## Data set on point defects in crystals that contain boron: change in volume per atom, substitution energy and distance to the site's neighbours

The table below lists the change in volume per atom, substitution energy and distance to the site's neighbours of 14 point defects in crystals that contain boron, as calculated with MACE-MPA-0 in MACE 0.3.16.

| crystal | crystal structure | defect | change in volume (%) | substitution energy (eV) | mean distance to neighbours (Å) |
|---|---|---|---|---|---|
| ScBS3 | I-4m2 | Be-doped, cell of 25 atoms | 1.31 | -1.5 | 2.200 |
| NbB2 | P6/mmm | Ti-doped, cell of 24 atoms | -1.33 | -1.2 | 2.441 |
| Fe2MoB4 | Immm | Nb-doped, cell of 35 atoms | 0.84 | -0.8 | 2.387 |
| Nb3B2 | P4/mbm | P-doped, cell of 30 atoms | 1.54 | -0.4 | 2.004 |
| B6As | R-3m | Se-doped, cell of 28 atoms | -0.44 | -0.2 | 2.045 |
| ScB2 | P6/mmm | W-doped, cell of 24 atoms | -2.60 | 0.4 | 2.478 |
| YB2 | P6/mmm | C-doped, −1% biaxial strain in the (0001) plane, cell of 24 atoms | -0.58 | 0.5 | 1.850 |
| HfB2 | P6/mmm | O-doped, cell of 24 atoms | 0.90 | 0.5 | 2.044 |
| MnB2 | P6/mmm | Fe-doped, cell of 24 atoms | -0.24 | 0.8 | 2.213 |
| MgB2 | P6/mmm | Ga-doped, cell of 24 atoms | -0.46 | 1.2 | 2.497 |
| Sc3InB | Pm-3m | Ga-doped, cell of 35 atoms | 3.14 | 1.5 | 2.506 |
| TaAlB4 | Pmmm | Ga-doped, cell of 24 atoms | 1.89 | 1.9 | 2.524 |
| Fe6Ge2B | P-62m | Pb-doped, cell of 27 atoms | 4.62 | 2.4 | 2.644 |
| Ba2MgB6O12 | R-3 | K-doped, cell of 42 atoms | 2.47 | 3.6 | 2.991 |

In general, the substitution energy is higher where the distance to the site's neighbours is larger. Compare Ti-doped NbB2 and C-doped YB2: the distance to the site's neighbours is larger for Ti-doped NbB2 (2.441 Å against 1.850 Å), whereas the substitution energy of Ti-doped NbB2 is lower (-1.2 eV against 0.5 eV). This does not follow the tendency.

The lowest substitution energy was calculated for Be-doped ScBS3, -1.5 eV, whereas K-doped Ba2MgB6O12 reaches the highest substitution energy in the set, 3.6 eV. A comparison of Be-doped ScBS3 and Fe-doped MnB2 shows that a similar distance to the site's neighbours (2.200 Å, 2.213 Å) does not imply a similar substitution energy (-1.5 eV, 0.8 eV). The defect energies are for neutral defects, with atoms exchanged with the pure elements.